### Calculated formation energy, lattice parameter c and lattice parameter b for crystals of space group P222_1

The table lists formation energy, lattice parameter c and lattice parameter b for 7 crystals of space group P222_1. All values were calculated at the HSE06 level with VASP 6.6.1.

```
crystal,formation energy (eV/atom),c (Å),b (Å)
ScInAu2S4,-0.7516,5.6655,11.998
CaMgPb2P4,-0.2039,6.1792,11.829
Sc2CuAgS4,-1.3031,5.5828,11.610
ScInAg2S4,-0.9105,5.8506,11.457
ScInCu2S4,-0.9783,5.5139,11.236
AlGaAg2S4,-0.7595,5.7529,10.410
GeSnS4,-0.3623,5.8135,9.491
```

Of all entries, CaMgPb2P4 has the highest formation energy, −0.2039 eV/atom. Sc2CuAgS4 has the lowest one, −1.3031 eV/atom. Crystals with a larger lattice parameter c mostly have a higher formation energy as well. ScInAg2S4 and ScInAu2S4 go against this tendency. ScInAg2S4 has the larger lattice parameter c (5.8506 Å against 5.6655 Å), but its formation energy is lower (−0.9105 eV/atom against −0.7516 eV/atom). The formation energy increases steadily along ScInCu2S4 −0.9783 eV/atom, ScInAg2S4 −0.9105 eV/atom, ScInAu2S4 −0.7516 eV/atom. These results say nothing about whether each crystal can actually be made. Some are known only from calculations.